Here we have 7 films that contain phosphorus. For each one the table gives the electron affinity, ionisation energy and band gap. These are calculated values, from PBE runs in PySCF.

<table>
<tr><th>crystal</th><th>crystal structure</th><th>film</th><th>electron affinity (eV)</th><th>ionisation energy (eV)</th><th>band gap (eV)</th></tr>
<tr><td>AlInP2(11-20)</td><td>R3m</td><td>4.1 Å</td><td>3.838</td><td>6.00</td><td>2.2</td></tr>
<tr><td>Al2AsP(11-20)</td><td>P3m1</td><td>7.9 Å</td><td>3.773</td><td>5.62</td><td>1.8</td></tr>
<tr><td>BP(110)</td><td>zinc blende</td><td>16.1 Å</td><td>5.084</td><td>5.54</td><td>0.5</td></tr>
<tr><td>In3AsP2(100)</td><td>I-4m2</td><td>8.5 Å</td><td>4.103</td><td>5.13</td><td>1.0</td></tr>
<tr><td>In2AsP(10-10)</td><td>–</td><td>8 Å, P at the surface</td><td>4.305</td><td>5.31</td><td>1.0</td></tr>
<tr><td>Al3AsP2(010)</td><td>Imm2</td><td>5.9 Å</td><td>5.128</td><td>5.33</td><td>0.2</td></tr>
<tr><td>In4SbAsP2(11-20)</td><td>–</td><td>9 Å, As at the surface</td><td>4.085</td><td>4.93</td><td>0.8</td></tr>
</table>

Start with the extremes. Al3AsP2(010) has the largest electron affinity in the table, at 5.128 eV. Al2AsP(11-20) has the smallest, at 3.773 eV. The electron affinity and the band gap tend to move in opposite directions in this table. A crystal with a larger electron affinity will most often have a smaller band gap. A few may break the pattern. Here is a case that breaks the rule. In2AsP(10-10) has an electron affinity of 4.305 eV, In4SbAsP2(11-20) one of 4.085 eV. So the electron affinity is larger for In2AsP(10-10). Its band gap is 1.0 eV, though, and that is larger than 0.8 eV for In4SbAsP2(11-20).